Band gaps, computed for crystals that contain selenium

The following table gives band gaps for 9 crystals that contain selenium, as calculated by SIESTA at the vdW-DF2 level. The calculations use structures previously relaxed with LDA. Unlike the other columns, mean atomic mass does not come from the calculations but from the formula.

| crystal | mean atomic mass (u) | band gap (eV) |
|---|---|---|
| SnPb3Te2Se2 (I4/mmm) | 144 | 0.0 |
| Hg4PbSe5 (Imm2) | 140 | 0.7 |
| Sn3PbTe2Se2 (I4/mmm) | 122 | 0.2 |
| Cd4PbSe5 (Imm2) | 105 | 1.4 |
| GaIn3Se4 (I-42m) | 91 | 0.0 |
| Zn4PbSe5 (Imm2) | 86 | 1.2 |
| Mg4PbSe5 (Imm2) | 70 | 1.6 |
| MgSnSeS (R3m) | 64 | 0.6 |
| SeS (P4/mmm) | 56 | 0.0 |

Series with one element changing down a group: Zn4PbSe5 1.2 eV, Cd4PbSe5 1.4 eV, Hg4PbSe5 0.7 eV. Band gap is not monotonic. There is no evident relation between mean atomic mass and band gap among these crystals. Crystals that contain lead (6 entries) have a mean band gap of 0.8 eV, the others one of 0.2 eV.